## Table of lattice parameter b, density and lattice parameter a for a set of crystals of space group P-1 that contain indium

We ran PBEsol calculations in VASP 6.6.1 for 12 crystals of space group P-1 that contain indium. The table gives the resulting lattice parameter b, density and lattice parameter a for each of them.

```
crystal,b (Å),density (g/cm³),a (Å)
V2GaInO8,5.595,5.52,4.60
ZnAl3In,5.597,4.82,5.23
La4Sc3InO12,5.816,6.22,5.66
La4ScIn3O12,5.902,6.88,5.69
Sc6Al3Ga2InN12,6.208,5.18,6.12
Sc6Al3GaIn2N12,6.264,5.34,6.17
In2PO5,6.374,5.64,5.26
In2AuSb2,6.555,9.06,6.50
In8SiGeO16,6.709,6.21,6.42
Sc6Al4GaInN12,6.834,4.94,6.18
Sc3Al2InN6,6.897,5.09,5.36
RbIn2AgBr8,7.314,4.77,6.83
```

RbIn2AgBr8 stands out with the largest lattice parameter b in the table (7.314 Å), and V2GaInO8 has the smallest lattice parameter b (5.595 Å). There is a general tendency for a larger lattice parameter b to come with a larger lattice parameter a, with some exceptions. Compare Sc6Al3GaIn2N12 with Sc3Al2InN6: the lattice parameter a is larger for Sc6Al3GaIn2N12 (6.17 Å against 5.36 Å), while the lattice parameter b is smaller (6.264 Å against 6.897 Å).

Calculations like these don't tell us whether all of these crystals can actually be made, and some of them exist only on paper.